For 16 crystals of space group P3m1, the maximum zone-centre phonon frequency without LO shift and volume per atom were calculated with PBE using the unnamed code. The results are collected in the following table. The mean atomic mass is obtained from the composition and does not depend on the calculations.

```
crystal	max. phonon at Γ, no LO shift (cm⁻¹)	mean atomic mass (u)	volume per atom (Å³)
Ga3InSb2As2	234	89.7	28.38
ZnPbSe2	191	107.6	30.85
MgZnCdTe3	256	97.5	33.37
Al2GaInN4	782	36.8	12.20
KTlSnF6	522	52.9	17.62
GaInSbAs3	221	88.5	28.66
TaSi5C6	867	32.8	11.14
Zn4SeS3	321	54.6	20.99
Si3PbC4	878	42.4	12.33
Al2BiAs	338	84.5	28.07
ScGa5N6	700	39.8	12.23
MgS	408	28.2	23.12
InB3N4	1176	25.4	8.06
AlGa2Sb3	312	88.6	30.05
Ga2AsP	353	61.3	22.23
Zn4Hg4SeS7	313	85.5	23.84
```

The maximum zone-centre phonon frequency without LO shift ranges from 191 cm⁻¹ for ZnPbSe2 to 1176 cm⁻¹ for InB3N4. There is a general tendency for the maximum zone-centre phonon frequency without LO shift to be lower in crystals with a larger volume per atom.

One departure from the trend concerns MgZnCdTe3 and GaInSbAs3. With a volume per atom of 33.37 Å³, MgZnCdTe3 lies above GaInSbAs3 at 28.66 Å³, but its maximum zone-centre phonon frequency without LO shift, 256 cm⁻¹, is higher than that of GaInSbAs3, 221 cm⁻¹. The tendency likewise fails for Si3PbC4 relative to Al2GaInN4. With values of 12.33 Å³ and 12.20 Å³, the volume per atom of Si3PbC4 is larger, whereas its maximum zone-centre phonon frequency without LO shift (878 cm⁻¹) is higher than that of Al2GaInN4 (782 cm⁻¹). Averaged over the 3 crystals that contain nitrogen, the maximum zone-centre phonon frequency without LO shift is 886 cm⁻¹. For the others, the average is 401 cm⁻¹. Volumes calculated with PBE tend to be slightly larger than measured ones, so the resulting densities are somewhat low.